Density and lattice parameter a across crystals of the CsCl type

Below are 7 crystals of the CsCl type. The density and lattice parameter a in the table come from revPBE+D4 calculations run in the unnamed code.

```
crystal  density (g/cm³)   a (Å)
OsSi                14.0  2.9621
PbTe                 8.6  4.0182
TiCo                 6.8  2.9667
TlBr                 6.7  4.1394
AlNi                 6.1  2.8523
CsI                  4.2  4.6724
LiO                  2.5  2.4843
```

LiO sits at the low end with a density of 2.5 g/cm³, and OsSi at the high end with 14.0 g/cm³. Sorting by density does not put the lattice parameter a in any recognizable order.